**Calculated maximum atomic spin moment, work function and surface energy: films with (010) faces**

Here we have 6 films with (010) faces, and for each one the table lists the maximum atomic spin moment, work function and surface energy, all calculated with PBE in GPAW 26.7.0.

| crystal | crystal structure | film | max. spin moment of an atom (μB) | work function (eV) | surface energy (J/m²) |
|---|---|---|---|---|---|
| FeCoB2(010) | Pmc2_1 | 7.9 Å | 2.27 | 4.583 | 2.943 |
| FeNiB2(010) | Amm2 | 8.7 Å | 2.01 | 4.642 | 2.861 |
| FeCo(010) | Cmmm | 12.1 Å | 2.84 | 4.874 | 2.282 |
| Co9Cu(010) | Amm2 | 6.3 Å | 1.93 | 4.491 | 2.558 |
| FeNi(010) | P4/mmm | 3.6 Å | 2.89 | 4.585 | 2.237 |
| FeCo2Pt3(010) | C2/m | 7.6 Å | 3.10 | 4.965 | 2.107 |

Most of the time, the crystal with the larger work function is also the one with the larger maximum atomic spin moment. Take FeNiB2(010) and FeCoB2(010), though. The work function of FeNiB2(010) is larger, 4.642 eV to 4.583 eV, but its maximum atomic spin moment, at 2.01 μB, is smaller than the 2.27 μB of FeCoB2(010). In work function, FeCoB2(010) and FeNi(010) are almost level, 4.583 eV against 4.585 eV. In maximum atomic spin moment they are clearly apart, 2.27 μB against 2.89 μB.